Point defects in crystals that contain cobalt: maximum gap near the Fermi level and maximum atomic spin moment

This entry lists 11 point defects in crystals that contain cobalt together with their maximum gap near the Fermi level and maximum atomic spin moment, which I obtained from PBE calculations in VASP.

```
crystal,crystal structure,defect,max. gap near the Fermi level (eV),max. spin moment of an atom (μB)
MnCoF4,Cmm2,"O-doped, cell of 24 atoms",0.6,4.54
Ti2CoNiO6,R3,"Fe-doped, cell of 40 atoms",0.4,3.73
NaZr2CoF11,C2/m,9.09% O,2.8,3.04
Mg2CoO4,spinel,"Ni-doped, cell of 28 atoms",0.2,3.03
CoCO3,R-3c,12.5% Cu,0.8,2.66
BaCoF4,Cmc2_1,"Cu interstitial, cell of 25 atoms",0.4,2.62
AlCo2O4,Imma,"Co-on-Al antisite, cell of 28 atoms",0.5,2.42
LiCoF4,P2_1/c,"Co vacancy, cell of 35 atoms",0.3,2.00
Na5CoSO2,P4/mmm,"B interstitial, cell of 37 atoms",0.7,1.76
Sr2LiCoN2,P4_2/mnm,"Na-doped, cell of 24 atoms",0.4,1.57
LiCoO2,R-3m,"12.5% Pb, +2% biaxial strain in the (0001) plane",0.7,0.15
```

I see no clear relation between the maximum gap near the Fermi level and the maximum atomic spin moment in this table. The largest maximum gap near the Fermi level here belongs to NaZr2CoF11 with 9.09% O, at 2.8 eV. At the other end is Ni-doped Mg2CoO4, with 0.2 eV.